### Data on crystals that contain iron: mean nearest-neighbour distance, density, formation energy and maximum atomic spin moment

All mean nearest-neighbour distance, density, formation energy and maximum atomic spin moment values for the 13 crystals that contain iron below were calculated in VASP at the rev-vdW-DF2 level.

| crystal | structure | mean nearest-neighbour distance (Å) | density (g/cm³) | formation energy (eV/atom) | max. spin moment of an atom (μB) |
|---|---|---|---|---|---|
| FeBPN | P-6m2 | 1.820 | 3.949 | 0.195 | 1.2 |
| LiFeH4 | Cmmm | 1.640 | 2.480 | 0.056 | 1.8 |
| TaFeTe4 | P2/m | 2.648 | 8.047 | -0.144 | 0.8 |
| FeBi2Se4 | R-3m | 2.770 | 7.323 | -0.223 | 3.3 |
| FeC2N2O2 | C2/m | 1.308 | 2.735 | -0.372 | 3.5 |
| FeI3 | P6_3/mcm | 2.614 | 5.797 | -0.410 | 1.0 |
| FeS | P-62c | 2.222 | 5.758 | -0.454 | 0.7 |
| FeIBr | R3m | 2.683 | 5.352 | -0.484 | 3.4 |
| NbFeSe4 | P2/m | 2.460 | 6.330 | -0.530 | 0.8 |
| FeBr2 | P-3m1 | 2.602 | 4.930 | -0.637 | 3.5 |
| FeRuCl6 | R3 | 2.352 | 3.533 | -0.774 | 3.6 |
| FeCl3 | P312 | 2.387 | 2.973 | -0.829 | 3.8 |
| ZnFeO2 | P4/mmm | 2.011 | 6.252 | -1.021 | 2.7 |

Among the entries, FeBi2Se4 has the largest mean nearest-neighbour distance at 2.770 Å, while FeC2N2O2 has the smallest, at 1.308 Å. In general, a higher density goes along with a larger mean nearest-neighbour distance in this set.

NbFeSe4 and FeIBr go against this: NbFeSe4 has the higher density of the two (6.330 g/cm³ against 5.352 g/cm³), yet its mean nearest-neighbour distance is smaller (2.460 Å against 2.683 Å). A further exception concerns ZnFeO2 and FeBr2: ZnFeO2 has the higher density of the two, 6.252 g/cm³ against 4.930 g/cm³, yet its mean nearest-neighbour distance is smaller than that of FeBr2, with 2.011 Å compared with 2.602 Å.